Progress table: maximum gap near the Fermi level and maximum atomic spin moment of point defects in crystals that contain magnesium

The table below lists the maximum gap near the Fermi level and maximum atomic spin moment I have calculated so far for 13 point defects in crystals that contain magnesium, using PBE in GPAW. For the structures I used geometries previously relaxed with PBEsol.

```
crystal      crystal structure                                                                defect  max. gap near the Fermi level (eV)  max. spin moment of an atom (μB)
KMgF3         cubic perovskite                                            Sb-doped, cell of 40 atoms                                4.72                             0.298
CaMgS2                    R-3m                                            In-doped, cell of 28 atoms                                1.93                             0.239
Mg2SiSnN4                  I-4                                   Mg-on-Si antisite, cell of 40 atoms                                2.00                             0.113
MgSe2O5                   Pbcn                                            In-doped, cell of 32 atoms                                2.57                             0.167
Mg2ZnO3                  P-3m1  Zn vacancy, +3% biaxial strain in the (0001) plane, cell of 23 atoms                                3.18                             0.132
MgCdTe2                    R3m                      25% V, +0.75% biaxial strain in the (0001) plane                                0.63                             2.406
Mg2OsH6                  Fm-3m                                            Na-doped, cell of 36 atoms                                3.18                             0.204
Cs2Mg2I3Br3              P-6m2                                            Ag-doped, cell of 30 atoms                                3.26                             0.184
CaMgZnO3                  P3m1                                          Zn vacancy, cell of 23 atoms                                2.18                             0.267
Mg2SiO4                 spinel                                                                25% Ga                                4.53                             0.093
KMgH3         cubic perovskite                                           H vacancy, cell of 39 atoms                                1.66                             0.034
MgZn2O3                  P-3m1  Zn vacancy, +3% biaxial strain in the (0001) plane, cell of 23 atoms                                1.95                             0.168
MgF2                      Pa-3                                                                25% Cu                                3.83                             0.747
```

Of the crystals in the table, Sb-doped KMgF3 has the largest maximum gap near the Fermi level (4.72 eV) and MgCdTe2 with 25% V the smallest maximum gap near the Fermi level (0.63 eV). I looked for a trend between maximum atomic spin moment and maximum gap near the Fermi level but found none that is clear in these data.